For this exercise I calculated the Poisson's ratio and elastic constant C13 of 14 crystals that contain phosphorus with MACE-MPA-0, running MACE, and collected the results in the table below. The mean atomic mass in the table is not a result of the calculations. It follows from the formula alone. Calculations of this kind do not tell us whether all of these crystals can be made, and some of them exist only on paper.

```
crystal     structure  Poisson's ratio  mean atomic mass (u)  C13 (GPa)
Ca2SnPBr3      P4/mmm            0.293                 67.08         14
NbMnP2          P-3m1            0.241                 52.45        112
NaZnP          P4/nmm            0.282                 39.78         27
SrCd2P2         P-3m1            0.280                 74.88         34
YPbPSe         P4/mmm            0.282                101.51         25
La2PO2         I4/mmm            0.410                 68.16         64
Ta6As5P         P-62m            0.270                124.27        155
ScCu2PS2       I4/mmm            0.384                 44.52         47
KNa2PS4         I-42m            0.321                 30.54         16
GaInBiP          P3m1            0.378                106.12         32
InB4Sb4P          I-4            0.343                 67.61         75
BaZn2AsP         P3m1            0.286                 74.80         39
Mg3Si2GeP6       P31m            0.364                 32.30         36
In4SbAsP2       I-42m            0.326                 89.74         45
```

Among these crystals, knowing the elastic constant C13 tells me little about the mean atomic mass. Of all entries, Ta6As5P has the highest elastic constant C13, at 155 GPa, and Ca2SnPBr3 the lowest, at 14 GPa. Averaged over the 3 crystals that contain arsenic, the elastic constant C13 is 80 GPa, against 44 GPa for the rest.